### Worked example: ionisation energy, minimum direct gap and electron affinity of films with (11-20) faces

For this exercise we calculated the ionisation energy, minimum direct gap and electron affinity of 6 films with (11-20) faces with MS2, using GPAW, and collected the results in the table. Keep in mind that the geometries come from an r2SCAN relaxation carried out beforehand.

```
crystal          crystal structure             film  ionisation energy (eV)  minimum direct gap (eV)  electron affinity (eV)
Ba2Li2CS(11-20)              P-6m2            8.3 Å                     2.3                      0.3                    2.02
SiGe3(11-20)                   R3m  9.9 Å, H-capped                     4.7                      1.3                    3.34
In2SbAs(11-20)                P3m1            4.4 Å                     5.3                      1.6                    3.65
Al2GaAs3(11-20)               P3m1            8.0 Å                     5.5                      1.7                    4.12
AlGa4As5(11-20)                R3m            8.1 Å                     5.3                      1.7                    4.05
SiGe(11-20)               wurtzite  5.9 Å, H-capped                     5.3                      2.9                    2.75
```

The minimum direct gap ranges from 0.3 eV for Ba2Li2CS(11-20) to 2.9 eV for SiGe(11-20). Crystals with a higher ionisation energy mostly have a larger minimum direct gap as well, although this is a tendency rather than a strict rule. The tendency does not hold for Al2GaAs3(11-20) and SiGe(11-20). The ionisation energy of Al2GaAs3(11-20) is higher, 5.5 eV against 5.3 eV, but its minimum direct gap, 1.7 eV, is smaller than that of SiGe(11-20), 2.9 eV.